### Calculated maximum shift of a host atom, outward shift of the neighbours and defect formation energy for molybdenum vacancies in crystals that contain molybdenum

This entry recorded the maximum shift of a host atom, outward shift of the neighbours and defect formation energy of 13 molybdenum vacancies in crystals that contain molybdenum. All values were calculated at the MACE-MPA-0 level with MACE 0.3.16.

| crystal | crystal structure | defect | max. shift of a host atom (Å) | mean outward shift of neighbours (Å) | defect formation energy (eV) |
|---|---|---|---|---|---|
| NbWMo2 | Cmm2 | Mo vacancy (14-fold site), cell of 35 atoms | 0.03 | −0.007 | 3.488 |
| WMoSi4 | Pmmn | Mo vacancy, cell of 23 atoms | 0.04 | −0.029 | 3.357 |
| ZrHfMo4 | F-43m | Mo vacancy, cell of 23 atoms | 0.04 | −0.037 | 2.499 |
| NbMoB4 | P6/mmm | Mo vacancy, cell of 23 atoms | 0.05 | −0.041 | 0.958 |
| Ru7Mo | Cmm2 | Mo vacancy, cell of 31 atoms | 0.05 | −0.021 | 2.971 |
| TaWMo2 | Heusler | Mo vacancy, cell of 31 atoms | 0.05 | −0.015 | 3.547 |
| MnAl2Mo3 | P4mm | Mo vacancy (next to 5 Al, 1 Mn and 8 Mo), cell of 23 atoms | 0.08 | −0.034 | 1.761 |
| WMoN2 | P6_3/mmc | Mo vacancy, cell of 31 atoms | 0.10 | 0.028 | 0.680 |
| TiNb2MoN4 | P-3m1 | Mo vacancy, cell of 31 atoms | 0.13 | 0.035 | 1.450 |
| W2MoN3 | P-6m2 | Mo vacancy, +2% biaxial strain in the (0001) plane, cell of 23 atoms | 0.14 | 0.043 | 0.305 |
| MoSiN2 | P3m1 | Mo vacancy, cell of 35 atoms | 0.16 | 0.067 | 1.710 |
| MoSi4C5 | P3m1 | Mo vacancy, cell of 39 atoms | 0.17 | 0.135 | 3.169 |
| Ti2Mo2CN | I-4m2 | Mo vacancy, cell of 29 atoms | 0.17 | 0.000 | 2.400 |

Of the crystals listed, the Mo vacancy in MoSi4C5 had the largest outward shift of the neighbours, 0.135 Å, and the Mo vacancy in NbMoB4 had the smallest outward shift of the neighbours, −0.041 Å. The crystals with the larger maximum shift of a host atom generally also had the larger outward shift of the neighbours. Not every crystal followed this tendency. The Mo vacancy in NbMoB4, with a maximum shift of a host atom of 0.05 Å, had a larger maximum shift of a host atom than the Mo vacancy in NbWMo2 (0.03 Å), yet its outward shift of the neighbours of −0.041 Å was smaller than the −0.007 Å of the Mo vacancy in NbWMo2. A mean outward shift of the neighbours of 0.058 Å was found for the 3 crystals that contain silicon, compared with −0.005 Å for the remainder.

Only neutral defects were considered, and the energies assumed exchange of atoms with the pure elements.